Below are the change in volume per atom and distance to the site's neighbours of 16 point defects in crystals that contain aluminium. All values were calculated with GFN1-xTB using tblite.

```
crystal,crystal structure,defect,change in volume (%),mean distance to neighbours (Å)
AlIn5P6,P-4m2,"O-doped, cell of 24 atoms",-2.2,2.37
Al3Ga2As3P2,Cm,12.5% S,0.9,2.45
Al5InP6,Cm,"Ga-doped, cell of 24 atoms",0.0,2.45
Al4Ga2As3P3,P3m1,"Mg-doped, cell of 48 atoms",0.4,2.50
AlGa2As2P,Pm,"Mg-doped, cell of 24 atoms",0.5,2.50
Al3Ga2As5,R3m,"Zn-doped, cell of 30 atoms",0.1,2.53
Al2Ga2As3P,Pm,"Zn-doped, cell of 32 atoms",0.3,2.55
AlGa2In2P5,R3m,"Zn-doped, cell of 30 atoms",0.9,2.55
Al3Ga2SbAs4,R3m,"Zn-doped, cell of 40 atoms",-0.1,2.55
Al4AsP3,Pm,25% Zn,3.8,2.55
AlInAsP,P3m1,"Zn-doped, cell of 36 atoms",0.7,2.59
Al2GaP3,Imm2,"Sn-doped, −2% biaxial strain in the (100) plane, cell of 30 atoms",1.4,2.59
Al3Ga4As7,R3m,"Sn-doped, cell of 42 atoms",1.5,2.60
Al2Ga3SbAs4,R3m,"Cd-doped, cell of 30 atoms",0.7,2.68
AlGaAsP,R3m,"Sn-doped, cell of 28 atoms",1.9,2.69
Al3As2P,I-4m2,"Sn-doped, cell of 30 atoms",1.8,2.70
```

As a rough rule here, the larger the distance to the site's neighbours, the larger the change in volume per atom. Zn-doped Al3Ga2SbAs4 and Al3Ga2As3P2 with 12.5% S go against this. The distance to the site's neighbours of Zn-doped Al3Ga2SbAs4 is larger (2.55 Å versus 2.45 Å), but its change in volume per atom, -0.1 %, is smaller than the 0.9 % of Al3Ga2As3P2 with 12.5% S.